## Calculated values for crystals that contain cadmium: formation energy, mean nearest-neighbour distance and density

Collected below are the formation energy, mean nearest-neighbour distance and density of 17 crystals that contain cadmium, obtained from PBEsol calculations carried out with VASP. Unlike the other columns, the mean atomic mass requires no calculation, since it is fixed by the formula.

| crystal | formation energy (eV/atom) | mean atomic mass (u) | mean nearest-neighbour distance (Å) | density (g/cm³) |
|---|---|---|---|---|
| ZrAlCd2 (Heusler) | 0.10 | 85.76 | 2.945 | 7.25 |
| Cd2Sn2BiSb3 (C2) | 0.03 | 129.56 | 2.811 | 6.15 |
| La2Mg7Cd (C222) | −0.02 | 56.04 | 2.994 | 3.54 |
| Cd2AgAu (Pmm2) | −0.13 | 132.41 | 2.878 | 12.08 |
| CdAg2SnSe2S2 (Ama2) | −0.23 | 83.62 | 2.506 | 5.40 |
| Cd2CuAg3Sn2Se8 (C2) | −0.30 | 92.57 | 2.526 | 5.82 |
| Zr10ZnCdPb6 (P-31m) | −0.37 | 129.62 | 2.887 | 9.89 |
| Ga4CdAs4S (R3m) | −0.37 | 72.30 | 2.432 | 5.21 |
| Be2Cd5S7 (R3m) | −0.64 | 57.46 | 2.337 | 4.41 |
| MgZn2Cd3Se2S4 (P3m1) | −0.74 | 64.87 | 2.438 | 4.55 |
| Cd2Os2O7 (Fd-3m) | −1.09 | 65.21 | 2.006 | 9.01 |
| ZnCd2O3 (P-3m1) | −1.15 | 56.37 | 2.255 | 7.87 |
| Cd2Re2O7 (Fd-3m) | −1.37 | 64.48 | 2.014 | 8.71 |
| MgZn3Cd2O6 (Cm) | −1.50 | 45.10 | 2.005 | 5.66 |
| Sc2CdS4 (spinel) | −1.59 | 47.22 | 2.520 | 3.61 |
| TiCdSO2 (P4/mmm) | −1.76 | 44.87 | 2.172 | 5.16 |
| RbKCd2F6 (Fm-3m) | −2.42 | 46.34 | 2.387 | 4.49 |

The mean nearest-neighbour distance ranges from 2.005 Å for MgZn3Cd2O6 to 2.994 Å for La2Mg7Cd. The table shows a general tendency for the mean nearest-neighbour distance to rise with the formation energy, even if individual crystals depart from it. The tendency is not without exceptions. Thus Be2Cd5S7 has a higher formation energy than Sc2CdS4 (−0.64 eV/atom against −1.59 eV/atom), yet its mean nearest-neighbour distance is smaller: 2.337 Å compared with 2.520 Å.